# Young's modulus, elastic constant C12 and maximum zone-centre phonon frequency without LO shift of crystals that contain arsenic

Below are Young's modulus, elastic constant C12 and maximum zone-centre phonon frequency without LO shift of 14 crystals that contain arsenic. All values were calculated with MACE-MPA-0+D3(BJ) in MACE 0.3.16.

| crystal | structure | Young's modulus (GPa) | C12 (GPa) | max. phonon at Γ, no LO shift (cm⁻¹) |
|---|---|---|---|---|
| B6As5N | P31m | 211.5 | 104 | 619.0 |
| Li2TaAsO6 | R3 | 127.3 | 100 | 751.8 |
| LaIn2AsO6 | P-3m1 | 111.5 | 114 | 570.8 |
| Ga2AsP | R3m | 104.4 | 54 | 347.8 |
| BaHfAs2O8 | P-3m1 | 90.7 | 71 | 943.3 |
| Ga5SbAs2P2 | R3m | 89.7 | 46 | 367.6 |
| Al6SbAs5 | P3m1 | 87.5 | 61 | 376.3 |
| BeSnAs2 | R3m | 80.3 | 51 | 424.7 |
| Al3In2As3P2 | R3m | 79.8 | 57 | 420.9 |
| AlIn2AsP2 | P3m1 | 78.8 | 55 | 372.9 |
| Al4Sb3As | P-43m | 71.6 | 52 | 315.9 |
| SbAsTeSe2 | R3m | 45.9 | 32 | 217.5 |
| GaIn3Bi2As2 | P-4m2 | 42.2 | 30 | 208.5 |
| AgBiAsI | R3m | 23.8 | 30 | 149.9 |

Elastic constant C12 tends to be higher where maximum zone-centre phonon frequency without LO shift is higher. One exception: the maximum zone-centre phonon frequency without LO shift of BaHfAs2O8 is higher than that of LaIn2AsO6, 943.3 cm⁻¹ against 570.8 cm⁻¹, yet its elastic constant C12, 71 GPa, is lower than 114 GPa. Mean elastic constant C12: 95 GPa for the 3 crystals that contain oxygen, 52 GPa for the others. Some of these crystals exist only on paper, and calculations of this kind do not show which ones can be made.